# Calculated band gap, ionisation energy, electron affinity and mean nearest-neighbour distance of films with (110) faces that contain oxygen

For 13 films with (110) faces that contain oxygen, the table gives band gap, ionisation energy, electron affinity and mean nearest-neighbour distance as calculated with PBE in VASP.

\begin{tabular}{lrrrrrr}
\hline
crystal & crystal structure & film & band gap (eV) & ionisation energy (eV) & electron affinity (eV) & mean nearest-neighbour distance (Å) \\
\hline
SiGeO4(110) & I4\_1md & 8.7 Å & 2.8 & 8.4 & 5.60 & 1.778 \\
NbCrO4(110) & I4\_1md & 9.4 Å & 0.8 & 6.1 & 5.22 & 1.900 \\
ZnO(110) & zinc blende & 11.5 Å & 1.1 & 6.0 & 4.91 & 1.961 \\
SnSiO4(110) & I4\_1/amd & 7.0 Å & 1.7 & 7.9 & 6.18 & 1.742 \\
TiSnO4(110) & I4\_1md & 4.7 Å & 2.5 & 8.0 & 5.52 & 1.894 \\
ScPO4(110) & I4\_1/amd & 9.4 Å & 4.1 & 7.8 & 3.75 & 1.654 \\
MgCdO2(110) & P4/mmm & 11.5 Å & 0.4 & 4.2 & 3.86 & 2.210 \\
SnO2(110) & I-42d & 10.3 Å & 1.7 & 7.8 & 6.07 & 1.990 \\
TaAlO4(110) & C2/m & 7.2 Å & 4.0 & 7.2 & 3.20 & 1.802 \\
MgZnO2(110) & P4/mmm & 10.7 Å & 1.2 & 4.6 & 3.40 & 2.136 \\
CaO(110) & rock salt & 8.6 Å & 2.0 & 3.5 & 1.55 & 2.317 \\
MgO(110) & rock salt & 9.0 Å & 2.0 & 4.7 & 2.66 & 2.046 \\
HfTiO4(110) & I4\_1/amd & 9.6 Å & 3.1 & 7.5 & 4.37 & 1.870 \\
\hline
\end{tabular}

The largest mean nearest-neighbour distance in the table belongs to CaO(110), 2.317 Å, the smallest to ScPO4(110), 1.654 Å. As a rule, where the mean nearest-neighbour distance is larger, the ionisation energy is lower. TiSnO4(110) and ScPO4(110) run against this: TiSnO4(110) has the larger mean nearest-neighbour distance (1.894 Å against 1.654 Å), yet its ionisation energy is higher (8.0 eV against 7.8 eV).